The rows hold 8 crystals of space group Fmmm that contain nitrogen. Their lattice parameter a, lattice parameter b and band gap are calculated values, obtained with PBE in VASP. The mean atomic mass is not a calculated result. It follows from the formula.

```
crystal      a (Å)  b (Å)  mean atomic mass (u)  band gap (eV)
LaTaN2O     7.9453  8.055                 72.77            0.7
TaSbN2O     7.7847  8.149                 69.34            0.4
TiTaN2O     7.4902  7.691                 54.57            0.0
YScIn2N4    6.6643  9.543                 52.44            1.2
TaAlN2O     7.6720  7.841                 50.39            0.0
Sc2AlIn3N6  6.4659  9.104                 45.45            0.7
Sc2GaInN4   6.4154  9.042                 41.31            1.4
Sc3InN4     6.4367  9.176                 38.21            0.7
```

The largest lattice parameter a belongs to LaTaN2O (7.9453 Å), and the smallest lattice parameter a to Sc2GaInN4 (6.4154 Å). Sort the rows by mean atomic mass, and the lattice parameter a mostly rises along with it. One exception is TiTaN2O. Its mean atomic mass is higher than that of TaAlN2O, 54.57 u against 50.39 u. Yet its lattice parameter a is smaller, 7.4902 Å against 7.6720 Å. Split the table. The 4 crystals that contain indium average 6.4956 Å in lattice parameter a, the remaining ones 7.7230 Å.

Band gaps from PBE are usually smaller than measured ones.